**Calculated values of density and mean nearest-neighbour distance for a set of crystals of space group Pmm2**

For this table we calculated the density and mean nearest-neighbour distance of 13 crystals of space group Pmm2, using SevenNet-0 as implemented in SevenNet. The mean atomic mass column needs no calculation of its own, since the formula fixes it.

```
crystal       density (g/cm³)  mean nearest-neighbour distance (Å)  mean atomic mass (u)
ZrMoN2                    8.0                                 2.23                 53.80
MgZn2S3                   3.3                                 2.38                 41.87
MgZn2Te3                  4.8                                 2.70                 89.64
Al8Co3Ni2Cu3              5.9                                 2.49                 43.79
MgZn2Se3                  4.4                                 2.51                 65.33
CoNiCuRh                  9.7                                 2.50                 71.02
Ni2PdPt                  13.1                                 2.59                104.72
Na2TaNbO6                 5.4                                 2.07                 41.58
MgZnHg2Te4                6.1                                 2.77                125.16
KTlSeO                    5.0                                 2.45                 84.61
TaNbP2                    8.7                                 2.54                 83.95
Fe2CoNi                   8.4                                 2.51                 57.33
La2Ga2SbAsP2              4.6                                 2.58                 84.49
```

On the whole, mean nearest-neighbour distance and mean atomic mass rise together here: a larger mean nearest-neighbour distance usually comes with a higher mean atomic mass. An example that goes the other way: the mean nearest-neighbour distance of MgZn2Se3 (2.51 Å) is larger than that of KTlSeO (2.45 Å), and still MgZn2Se3 has a lower mean atomic mass, 65.33 u compared with 84.61 u. Along MgZn2S3 2.38 Å, MgZn2Se3 2.51 Å, MgZn2Te3 2.70 Å, where one element descends its group, the mean nearest-neighbour distance climbs steadily from one member to the next.